### The density, formation energy and volume per atom of crystals that contain titanium

The table below lists the density, formation energy and volume per atom of 6 crystals that contain titanium, all of which were calculated with PBEsol in SIESTA.

```
crystal	structure	density (g/cm³)	formation energy (eV/atom)	volume per atom (Å³)
La2ScTi	Pmm2	5.838	0.3198	26.36
MgTi	R-3m	3.202	0.2076	18.71
Ti2NbMoS8	C2/m	4.121	-1.1668	18.17
TiTaNbAl5	P4/mmm	5.911	-0.3470	16.03
TiTaAl9Ni	Fmm2	4.836	-0.2531	15.18
ZrTiPb2O6	P4mm	7.981	-2.5654	13.51
```

The two ends of the range of volume per atom are La2ScTi, with the largest volume per atom of 26.36 Å³, and ZrTiPb2O6, with the smallest volume per atom of 13.51 Å³. There is a tendency in the table for a higher formation energy to go together with a larger volume per atom, even if not every crystal fits it. One exception can be seen when comparing TiTaAl9Ni with Ti2NbMoS8. Although TiTaAl9Ni has the higher formation energy (-0.2531 eV/atom against -1.1668 eV/atom), its volume per atom of 15.18 Å³ is smaller than that of Ti2NbMoS8, which is 18.17 Å³.